**Maximum zone-centre phonon frequency without LO shift, minimum optical phonon frequency and density of crystals of space group I4/mcm that contain gallium**

Listed below are 9 crystals of space group I4/mcm that contain gallium with their maximum zone-centre phonon frequency without LO shift, minimum optical phonon frequency and density, as computed with MACE-MPA-0 in MACE.

| crystal | max. phonon at Γ, no LO shift (cm⁻¹) | min. optical phonon at Γ (cm⁻¹) | density (g/cm³) |
|---|---|---|---|
| Th2GaH4 | 1208.68 | -40.3 | 9.51 |
| GaBiO3 | 654.25 | -177.5 | 9.06 |
| LuGaO3 | 763.02 | -244.6 | 8.88 |
| Zr2Ga | 161.06 | 73.5 | 6.86 |
| GaInTe2 | 209.17 | -32.2 | 5.81 |
| AlGaTe2 | 328.56 | -42.2 | 5.04 |
| GaInS3 | 366.98 | -195.6 | 4.54 |
| AlGaS2 | 461.22 | -94.2 | 3.17 |
| Na2Ga | 157.17 | 68.2 | 2.32 |

The highest and lowest values of the density are those of Th2GaH4 (9.51 g/cm³) and Na2Ga (2.32 g/cm³). The density and the maximum zone-centre phonon frequency without LO shift tend to increase together across the table. Zr2Ga departs from this tendency: its density is higher than that of AlGaS2 (6.86 g/cm³ against 3.17 g/cm³), yet its maximum zone-centre phonon frequency without LO shift is lower (161.06 cm⁻¹ against 461.22 cm⁻¹). GaInTe2 and GaInS3 also run counter to the tendency. Although GaInTe2 has the higher density, at 5.81 g/cm³ compared with 4.54 g/cm³, its maximum zone-centre phonon frequency without LO shift of 209.17 cm⁻¹ is lower than the 366.98 cm⁻¹ of GaInS3. Where a phonon frequency in the table is negative, the frequency is imaginary. This signifies that the structure is not stable in the form shown.